Crystals of four elements: effective electron mass, volume per atom and formation energy

I calculated the effective electron mass, volume per atom and formation energy of 16 crystals of four elements with LDA, using CP2K, and the table lists the results.

```
crystal            electron mass (mₑ)  volume per atom (Å³)  formation energy (eV/atom)
Cd4Te2SeS (Pmm2)                0.044                29.559                       -0.46
AlIn3As2P2 (Cmm2)               0.055                24.801                       -0.29
Zn2HgSeS2 (P3m1)                0.066                21.657                       -0.61
AlGa2As2P (P3m1)                0.068                21.433                       -0.42
Zn3HgSe2S2 (P3m1)               0.078                21.676                       -0.64
MgZnCd2Te4 (Cm)                 0.087                31.816                       -0.48
Zn3CdSe3S (R3m)                 0.091                22.345                       -0.68
Zn4TeSe2S (I-42m)               0.102                22.239                       -0.67
GaInSeS2 (Cmc2_1)               0.144                22.485                       -0.70
Mg4Te2SeS (Aem2)                0.171                28.242                       -1.04
ScAl2InN4 (I-4)                 0.339                12.146                       -1.40
Sc2Al2GaN5 (R-3m)               0.360                 9.449                       -1.64
CaMgSi2O6 (R-3)                 0.573                10.991                       -3.06
ZrSiN2O (Cm)                    1.071                13.799                       -2.05
VInSi2O8 (I-4m2)                1.857                 9.890                       -2.45
Zr2TiSi3O12 (P2)                1.904                15.098                       -3.19
```

Of the crystals listed, MgZnCd2Te4 has the largest volume per atom, 31.816 Å³, and Sc2Al2GaN5 the smallest, 9.449 Å³. On the whole, the formation energy is higher where the volume per atom is larger. Mg4Te2SeS has a larger volume per atom than AlGa2As2P (28.242 Å³ against 21.433 Å³), yet its formation energy is lower: -1.04 eV/atom against -0.42 eV/atom. Taking only the 4 crystals that contain tellurium, I get a mean volume per atom of 27.964 Å³. For the rest the mean is 17.148 Å³. I cannot tell from these calculations whether every one of these crystals can be made. Some are known only on paper.